Energy above the bulk and band gap for a set of sheets that contain germanium

This table collects energy above the bulk and band gap for 8 sheets that contain germanium, each calculated with r2SCAN+rVV10 in VASP.

```
crystal,form,energy above the bulk (J/m²),band gap (eV)
Ge2Sb4Te7Se,2 layers,0.34,0.0
GeSb2Se4,single layer,0.34,0.3
Ge2Sb2Se5,2 layers,0.30,0.4
Ge2Bi2Se5,single layer,0.29,0.9
Sc2Ge2Se5,2 layers,0.27,1.0
GeO,3 layers,0.65,1.5
GeS,single layer,0.47,2.0
GeI2,2 layers,0.22,2.3
```

Across these crystals, knowing the band gap says little about the energy above the bulk.